Below are surface energy and density of states near the Fermi level of 15 films with (110) faces, calculated with PBE using the unnamed plane-wave code.

| crystal | crystal structure | film | surface energy (J/m²) | DOS within 0.2 eV of the Fermi level (states/eV per atom) |
|---|---|---|---|---|
| AgSe(110) | zinc blende | 19.0 Å | 0.2 | 0.9 |
| CoMo2S4(110) | C2/m | 9.2 Å | 0.8 | 0.6 |
| ScAg2(110) | I4/mmm | 5.0 Å | 1.0 | 0.9 |
| TiNb4N5(110) | I4/mmm | 8.8 Å | 1.1 | 0.5 |
| NiSi2(110) | fluorite | 17.3 Å | 1.1 | 0.3 |
| FeHgPt2(110) | P4/mmm | 6.1 Å | 1.3 | 0.7 |
| Ti2CN(110) | P4/mmm | 12.9 Å | 1.4 | 0.3 |
| TaVC2(110) | P4/mmm | 10.8 Å | 1.4 | 0.6 |
| IrO2(110) | rutile | 12.8 Å | 1.5 | 0.6 |
| ZrTiC2(110) | P4/mmm | 11.4 Å | 1.5 | 0.2 |
| TiCo2Hg(110) | Heusler | 8.6 Å | 1.5 | 1.0 |
| HfTiSi2(110) | P2_1/m | 12.0 Å | 2.1 | 0.6 |
| FeCo(110) | CsCl type | 12.1 Å | 2.3 | 0.6 |
| TaNbRu2(110) | P4/mmm | 8.7 Å | 2.4 | 1.0 |
| Mo(110) | bcc | 11.2 Å | 2.9 | 0.8 |

The density of states near the Fermi level and the surface energy of these crystals vary independently, as far as the table shows. At the top of the range in surface energy stands Mo(110) with 2.9 J/m². At the bottom stands AgSe(110) with 0.2 J/m².